Calculated reflectance at 589 nm, band gap, extinction coefficient at 193 nm and density for crystals that contain oxygen

The values in the following table are reflectance at 589 nm, band gap, extinction coefficient at 193 nm and density for 13 crystals that contain oxygen, all computed with r2SCAN in VASP 6.6.1.

| crystal | structure | reflectance at 589 nm (%) | band gap (eV) | extinction coefficient at 193 nm | density (g/cm³) |
|---|---|---|---|---|---|
| SrMoO3 | I4/mcm | 88 | 0.00 | 0.714 | 6.11 |
| LaTeO | Cmce | 37 | 0.00 | 1.738 | 6.59 |
| LaSeO | Cmce | 25 | 0.92 | 1.250 | 6.18 |
| GeSnO3 | cubic perovskite | 23 | 2.08 | 1.503 | 6.16 |
| SiSn6O8 | F-43m | 19 | 1.73 | 1.212 | 5.19 |
| Li3BiO4 | I-43m | 18 | 1.66 | 0.273 | 5.97 |
| CuCNO | P6_3mc | 13 | 1.70 | 1.026 | 3.60 |
| GaCd2AgO4 | Aem2 | 13 | 0.00 | 0.645 | 6.44 |
| TiTaSn2O6 | Fm-3m | 12 | 0.00 | 2.389 | 7.36 |
| Sr2ZrSnO6 | P4/mmm | 12 | 3.38 | 0.970 | 5.75 |
| SrSnO3 | I4/mcm | 11 | 2.49 | 0.332 | 6.34 |
| Be4SO3 | Imma | 10 | 4.82 | 0.047 | 2.68 |
| ZnSiO3 | R3c | 10 | 4.53 | 0.179 | 5.59 |

The 3 crystals that contain strontium have a mean reflectance at 589 nm of 37 %, the others one of 18 %. Crystals with a higher reflectance at 589 nm tend to have a smaller band gap, though not in every case. For GeSnO3 and TiTaSn2O6 the order is different: GeSnO3 has the higher reflectance at 589 nm (23 % versus 12 %), while its band gap (2.08 eV) is larger than that of TiTaSn2O6 (0.00 eV).